**Calculated mean nearest-neighbour distance and ionisation energy for films with (001) faces**

For this part of the report we calculated the mean nearest-neighbour distance and ionisation energy of 10 films with (001) faces using PBEsol in Quantum ESPRESSO, and the results are collected in the table.

| crystal | crystal structure | film | mean nearest-neighbour distance (Å) | ionisation energy (eV) |
|---|---|---|---|---|
| GeO2(001) | rutile | 7.2 Å | 1.8317 | 7.0 |
| SiO2(001) | rutile | 6.7 Å | 1.7062 | 6.8 |
| NaF(001) | rock salt | 6.9 Å | 2.3154 | 6.8 |
| BaWO4(001) | I4_1/a | 6.3 Å | 1.9308 | 6.8 |
| SnO2(001) | rutile | 8.0 Å | 2.0076 | 6.5 |
| CsCl(001) | rock salt | 13.8 Å | 3.3997 | 5.8 |
| BiS2(001) | C2/m | 4.4 Å | 2.3933 | 5.5 |
| ZrS2(001) | P2_1/c | 12.4 Å | 2.4735 | 5.4 |
| ScAlInN3(001) | – | 10 Å, Al at the surface | 2.0642 | 4.9 |
| RuTe2(001) | Pa-3 | 12.8 Å | 2.5911 | 4.9 |

The mean nearest-neighbour distance ranges from 1.7062 Å for SiO2(001) up to 3.3997 Å for CsCl(001). Most of the time, the crystals whose mean nearest-neighbour distance is larger are the ones whose ionisation energy is lower. This does not hold for CsCl(001) and ScAlInN3(001), though: the mean nearest-neighbour distance of CsCl(001) is larger (3.3997 Å compared with 2.0642 Å), yet its ionisation energy is higher than that of ScAlInN3(001) (5.8 eV compared with 4.9 eV).